The table below lists the defect formation energy and density of states near the Fermi level of 8 point defects in crystals that contain carbon, as calculated with PBEsol in GPAW 26.7.0.

| crystal | crystal structure | defect | defect formation energy (eV) | DOS within 0.4 eV of the Fermi level (states/eV per atom) |
|---|---|---|---|---|
| Ta2NbC3 | P-3m1 | C vacancy (next to 3 Nb and 3 Ta), cell of 23 atoms | 0.6 | 0.358 |
| CrMoC2 | P-3m1 | Cr vacancy, cell of 35 atoms | 5.8 | 0.527 |
| WSiC2 | P3m1 | Cu interstitial, cell of 37 atoms | 3.7 | 0.315 |
| Si3Ge2Sn2C3 | P3m1 | Li interstitial, cell of 31 atoms | 0.6 | 0.143 |
| Zr4Al2CN | P-3m1 | Al interstitial, cell of 33 atoms | -0.3 | 0.369 |
| CsB3C5 | Amm2 | B vacancy (next to 2 B and 1 C), cell of 35 atoms | 2.2 | 0.163 |
| Nb2AsC | P6_3/mmc | H interstitial, cell of 33 atoms | 1.1 | 0.355 |
| Nb3AlC2 | P6_3/mmc | Nb-on-Al antisite, cell of 48 atoms | 1.7 | 0.356 |

Within this table, the defect formation energy gives no clear indication of the density of states near the Fermi level. The defect formation energy ranges from -0.3 eV for the Al interstitial in Zr4Al2CN to 5.8 eV for the Cr vacancy in CrMoC2. For the defect energies, neutral defects were assumed, and atoms were taken as exchanged with the pure elements.